Calculated Young's modulus, elastic constant C44 and elastic constant C33 across crystals that contain oxygen

Using UPET 0.3.1 with PET-OMat-S, we calculated the Young's modulus, elastic constant C44 and elastic constant C33 of 16 crystals that contain oxygen, and the results are collected in the table.

| crystal | structure | Young's modulus (GPa) | C44 (GPa) | C33 (GPa) |
|---|---|---|---|---|
| HfCdSeO2 | P4/mmm | 128.0 | 20.4 | 110 |
| YCd4SbO4 | P4/mmm | 73.9 | 29.9 | 101 |
| ZnFeC2O6 | R-3 | 133.8 | 36.4 | 140 |
| PbAs2O6 | P-31m | 142.9 | 40.5 | 147 |
| LaHfTaO6 | P312 | 146.7 | 51.5 | 147 |
| Fe2NiO3 | I4/mmm | 116.8 | 55.5 | 191 |
| Mg4ZnCdO6 | P-3m1 | 190.1 | 57.4 | 291 |
| Sr2VPtO6 | P4/mmm | 197.8 | 62.5 | 373 |
| Li2TaSbO6 | P4/m | 241.7 | 70.4 | 443 |
| LaEuTi2O6 | P4/mmm | 219.0 | 71.5 | 319 |
| HfNi2SnO6 | R3 | 190.3 | 73.3 | 219 |
| SrRuNO2 | P4/mmm | 204.9 | 77.9 | 481 |
| BaSrHf2O6 | P4/mmm | 244.5 | 84.4 | 322 |
| In2MoO6 | P-31m | 219.7 | 101.8 | 234 |
| Ba2TaAlO6 | P4/mmm | 247.3 | 119.9 | 196 |
| La3Al2FeO9 | P4/mmm | 275.9 | 124.1 | 295 |

Values of elastic constant C44 range from 20.4 GPa for HfCdSeO2 up to 124.1 GPa for La3Al2FeO9. In general, a higher Young's modulus goes with a higher elastic constant C44 in this table. For Li2TaSbO6 (Young's modulus 241.7 GPa, elastic constant C44 70.4 GPa) and SrRuNO2 (Young's modulus 204.9 GPa, elastic constant C44 77.9 GPa), the tendency fails: the higher Young's modulus belongs to Li2TaSbO6, yet its elastic constant C44 is lower.